### Films with (100) faces: mean nearest-neighbour distance and maximum atomic spin moment

The table below lists the mean nearest-neighbour distance and maximum atomic spin moment of 12 films with (100) faces, all calculated with PBEsol in Quantum ESPRESSO.

```
crystal         crystal structure                     film  mean nearest-neighbour distance (Å)  max. spin moment of an atom (μB)
NaNiO2(100)                  C2/m                    7.5 Å                                1.943                              0.64
TiVSiGe(100)                    –    7 Å, V at the surface                                2.462                              0.99
TaVO4(100)                   Cmmm                    6.6 Å                                1.877                              1.10
Li2CrF6(100)             P4_2/mnm                    9.1 Å                                1.808                              1.60
CrO2(100)                P4_2/mnm                   11.0 Å                                1.839                              1.72
Cr2SO3(100)                     –    9 Å, S at the surface                                1.890                              1.88
LaMnSi(100)                P4/nmm                    4.0 Å                                2.511                              1.97
TaCrO4(100)                  Cmmm                   12.9 Å                                1.909                              2.25
Fe4Co(100)                      –  11 Å, Fe at the surface                                2.379                              2.76
MnAs(100)                    Pnma                    8.1 Å                                2.410                              3.08
LiMnPO4(100)                  I-4                    7.2 Å                                1.653                              3.83
MnZnCl2F2(100)               Cmmm                   13.6 Å                                2.144                              3.92
```

The mean nearest-neighbour distance does not follow the maximum atomic spin moment in any obvious direction for this set. Averaged over the 4 crystals that contain manganese, the maximum atomic spin moment is 3.20 μB. For the rest it is 1.62 μB. The maximum atomic spin moment spans from 0.64 μB for NaNiO2(100) to 3.92 μB for MnZnCl2F2(100).